# The calculated distance to the site's neighbours and change in volume per atom of a set of phosphorus-doped crystals

Using SevenNet-0 in SevenNet, we calculated the distance to the site's neighbours and change in volume per atom of 12 phosphorus-doped crystals, and the results are collected in the table below.

```
crystal	crystal structure	defect	mean distance to neighbours (Å)	change in volume (%)
MoN	P6_3/mmc	P-doped, cell of 32 atoms	2.3350	2.8
Al2Se3	R3	P-doped, cell of 40 atoms	2.4404	-0.8
Al2InN3	Cmc2_1	P-doped, cell of 36 atoms	2.2676	3.9
ZrHfSi2O8	I-4	P-doped, cell of 24 atoms	2.2234	5.8
Th2SeN2	I4/mmm	P-doped, cell of 25 atoms	3.7701	-1.2
Ge	diamond	P-doped, cell of 54 atoms	2.4295	-0.4
SrHfO3	I4/mcm	P-doped, cell of 30 atoms	2.4622	4.5
SiO2	P4_2/mnm	P-doped, cell of 24 atoms	2.0686	8.2
Zn5CdO6	P3m1	P-doped, cell of 48 atoms	2.2717	2.3
Ca4SiGe	P4/mmm	P-doped, cell of 24 atoms	3.0470	-1.5
PtIrO4	P-42_1m	P-doped, cell of 24 atoms	2.1601	2.9
V2Cd2O7	C2/m	P-doped, cell of 33 atoms	2.2581	1.7
```

The distance to the site's neighbours and the change in volume per atom pull in opposite directions for most of these crystals, a larger distance to the site's neighbours generally coming with a smaller change in volume per atom. The comparison of P-doped SrHfO3 with P-doped V2Cd2O7 goes against the trend. With 2.4622 Å to 2.2581 Å, P-doped SrHfO3 has the larger distance to the site's neighbours, but with 4.5 % to 1.7 %, its change in volume per atom is the larger of the two.